## Calculated mean nearest-neighbour distance and electron affinity of sheets that contain tellurium

This section records the mean nearest-neighbour distance and electron affinity calculated for 12 sheets that contain tellurium. All values came from rVV10 calculations carried out in the unnamed plane-wave code.

| crystal | form | mean nearest-neighbour distance (Å) | electron affinity (eV) |
|---|---|---|---|
| As2Te2S | parallel, Te over Te | 2.8154 | 4.3 |
| In2Bi2Sb2Te9 | single layer | 3.0338 | 4.9 |
| Bi5SbTe9 | single layer | 3.1222 | 4.6 |
| Bi2Te3 | single layer | 3.1461 | 4.7 |
| MoTeSe | 2 layers | 2.6415 | 4.1 |
| BiSbTeSe2 | 2 layers | 2.9593 | 5.1 |
| HfTiGe2Te8 | 2 layers | 2.7677 | 4.4 |
| SiBiTe3 | 3 layers | 2.6486 | 4.4 |
| Bi4Sb2Te9 | single layer | 3.1048 | 4.6 |
| Sc4Te5Se | 2 layers | 2.8241 | 5.0 |
| WTeSe | 2 layers | 2.6453 | 3.5 |
| ThTe2I2 | 2 layers | 3.0314 | 4.6 |

The table showed a tendency for the electron affinity to be larger in crystals where the mean nearest-neighbour distance was larger. This tendency did not hold for Bi5SbTe9 and BiSbTeSe2. Although Bi5SbTe9 had the larger mean nearest-neighbour distance (3.1222 Å against 2.9593 Å), its electron affinity of 4.6 eV was smaller than the 5.1 eV of BiSbTeSe2. Of the crystals in the table, BiSbTeSe2 had the largest electron affinity, at 5.1 eV, and WTeSe the smallest, at 3.5 eV.